Crystals that contain lanthanum: calculated density of states near the Fermi level, formation energy and mean nearest-neighbour distance

The values of density of states near the Fermi level, formation energy and mean nearest-neighbour distance below were calculated, not measured. They cover 7 crystals that contain lanthanum and were obtained with PW91 in Quantum ESPRESSO. No calculation was needed for the mean atomic mass. The formula gives it.

| crystal | mean atomic mass (u) | DOS within 0.2 eV of the Fermi level (states/eV per atom) | formation energy (eV/atom) | mean nearest-neighbour distance (Å) |
|---|---|---|---|---|
| LaRu2 (P6/mmm) | 113.68 | 1.16 | 0.00 | 2.713 |
| LaCu2 (P6/mmm) | 88.67 | 0.62 | −0.24 | 2.719 |
| LaPd2 (P6/mmm) | 117.25 | 0.60 | −0.75 | 2.837 |
| LaGa2 (P6/mmm) | 92.79 | 0.54 | −0.70 | 2.780 |
| LaIn3 (Cu3Au type) | 120.84 | 0.53 | −0.49 | 3.391 |
| LaRhSi3 (I4mm) | 65.22 | 0.36 | −0.82 | 2.549 |
| LaIrSi3 (I4mm) | 83.08 | 0.33 | −0.83 | 2.551 |

On the whole, the mean nearest-neighbour distance follows the mean atomic mass upward. LaRu2 and LaCu2 go against the tendency. The mean atomic mass is higher for LaRu2, at 113.68 u against 88.67 u. Its mean nearest-neighbour distance is still smaller, at 2.713 Å against 2.719 Å. LaIn3 has the largest mean nearest-neighbour distance in the table, at 3.391 Å. LaRhSi3 has the smallest, at 2.549 Å.